# Calculated shear modulus, Debye temperature and maximum zone-centre phonon frequency without LO shift of crystals of space group Pm-3m that contain nitrogen

With the unnamed code, the shear modulus, Debye temperature and maximum zone-centre phonon frequency without LO shift were computed at the HSE06 level for 7 crystals of space group Pm-3m that contain nitrogen, which are collected in the following table.

```
crystal   shear modulus (GPa)  elastic Debye temperature (K)  max. phonon at Γ, no LO shift (cm⁻¹)
Y3MgN                      49                            386                                314.58
Y3CdN                      68                            398                                343.09
Y3ZnN                      66                            417                                365.06
Zr3HfCN3                  189                            668                                562.27
HfNb3CN3                  172                            629                                574.94
HfTa3CN3                  169                            506                                601.55
HfTi3CN3                  198                            772                                622.04
```

Among the listed crystals, the maximum zone-centre phonon frequency without LO shift of HfTi3CN3 is highest and that of Y3MgN is lowest, with 622.04 cm⁻¹ and 314.58 cm⁻¹ respectively. In general, a higher maximum zone-centre phonon frequency without LO shift goes with a higher Debye temperature in this table, although the relation does not hold for every pair. An exception to this tendency is HfTa3CN3: its maximum zone-centre phonon frequency without LO shift is higher than that of Zr3HfCN3 (601.55 cm⁻¹ against 562.27 cm⁻¹), yet its Debye temperature is lower (506 K against 668 K). When the table is divided into the 4 crystals that contain carbon and the rest, mean values of the maximum zone-centre phonon frequency without LO shift of 590.20 cm⁻¹ and 340.91 cm⁻¹ are found.